## Band gap, density, mean nearest-neighbour distance and formation energy of crystals of three elements

This table covers 14 crystals of three elements. It gives their band gap, density, mean nearest-neighbour distance and formation energy, calculated with r2SCAN+D3(BJ). The program was VASP.

| crystal | band gap (eV) | density (g/cm³) | mean nearest-neighbour distance (Å) | formation energy (eV/atom) |
|---|---|---|---|---|
| Bi5SbS9 (Cm) | 0.9 | 6.23 | 2.7365 | -0.444 |
| Mo4Se5S3 (Cm) | 1.0 | 6.19 | 2.4517 | -0.863 |
| Cd3Br4Cl2 (P-1) | 3.5 | 4.85 | 2.7090 | -1.278 |
| AgS2N (Imm2) | 0.0 | 4.36 | 1.7712 | 0.436 |
| MgSn5O6 (Cm) | 0.9 | 5.82 | 2.1102 | -1.609 |
| VSn2Se6 (R-3) | 0.0 | 5.82 | 2.5508 | -0.487 |
| Cd2SO4 (P2/c) | 2.1 | 4.73 | 1.7146 | -1.345 |
| Al4Se3S (Cm) | 1.6 | 3.25 | 2.3902 | -0.868 |
| ZnHgSe2 (C2/m) | 0.0 | 8.12 | 2.5585 | -0.309 |
| Ti2Te3Se3 (Pm) | 0.0 | 6.11 | 2.6172 | -0.766 |
| AlB6N7 (Fmm2) | 3.7 | 2.40 | 1.4615 | -1.291 |
| Hg2TeO4 (P2/c) | 0.8 | 7.50 | 1.9611 | -0.660 |
| BiSbTe3 (P2/m) | 0.5 | 6.99 | 3.0474 | -0.199 |
| ScB3N4 (C2/m) | 0.0 | 2.78 | 1.5389 | -1.088 |

Of all entries, ZnHgSe2 has the highest density: 8.12 g/cm³. At the other end is AlB6N7, with 2.40 g/cm³. There is a positive tendency. Where the mean nearest-neighbour distance is larger, the density is mostly higher too. Compare Cd3Br4Cl2 and Hg2TeO4. The mean nearest-neighbour distance of Cd3Br4Cl2 is larger: 2.7090 Å against 1.9611 Å. But its density is lower: 4.85 g/cm³ against 7.50 g/cm³. Split the table. The 3 crystals that contain nitrogen average 3.18 g/cm³ in density. The others average 5.96 g/cm³.